## Table of maximum gap near the Fermi level and maximum atomic spin moment for point defects in crystals that contain silicon

Using GPAW 26.7.0 with PBEsol, maximum gap near the Fermi level and maximum atomic spin moment were calculated for 11 point defects in crystals that contain silicon. The table gives the results.

| crystal | crystal structure | defect | max. gap near the Fermi level (eV) | max. spin moment of an atom (μB) |
|---|---|---|---|---|
| Cs2SiAs2 | Ibam | As-on-Si antisite, cell of 30 atoms | 0.49 | 0.064 |
| Zr3Si3N8 | R3 | Ge-doped, cell of 28 atoms | 0.57 | 0.096 |
| TiSiC2 | P3m1 | V-doped, cell of 36 atoms | 0.61 | 0.127 |
| MgSiN2 | I-42d | N vacancy, cell of 31 atoms | 1.90 | 0.112 |
| Hf3Si3N8 | R3 | Hf vacancy, cell of 27 atoms | 2.06 | 0.208 |
| ZrHfSi2O8 | I-4m2 | Bi-doped, cell of 36 atoms | 2.69 | 0.187 |
| Si3N4 | P31c | close pair of C dopants, cell of 28 atoms | 3.00 | 0.267 |
| Si2N2O | Cmc2_1 | 25% P | 3.15 | 0.290 |
| TiSiO4 | F-43m | Al-doped, cell of 24 atoms | 4.17 | 0.060 |
| SiO2 | I-4m2 | 20% Ag | 4.42 | 0.322 |
| Tl2SiF6 | Fm-3m | Tl vacancy, cell of 35 atoms | 4.49 | 0.334 |

Of all entries, the Tl vacancy in Tl2SiF6 has the largest maximum gap near the Fermi level (4.49 eV) and the As-on-Si antisite in Cs2SiAs2 the smallest (0.49 eV). Broadly, where the maximum atomic spin moment is larger, the maximum gap near the Fermi level is larger too. Compare V-doped TiSiC2 with Al-doped TiSiO4. The maximum atomic spin moment of V-doped TiSiC2 is 0.127 μB, that of Al-doped TiSiO4 0.060 μB, and yet the maximum gap near the Fermi level of V-doped TiSiC2 (0.61 eV) is smaller than that of Al-doped TiSiO4 (4.17 eV). The 4 crystals that contain oxygen have a mean maximum gap near the Fermi level of 3.61 eV. The others average 1.87 eV.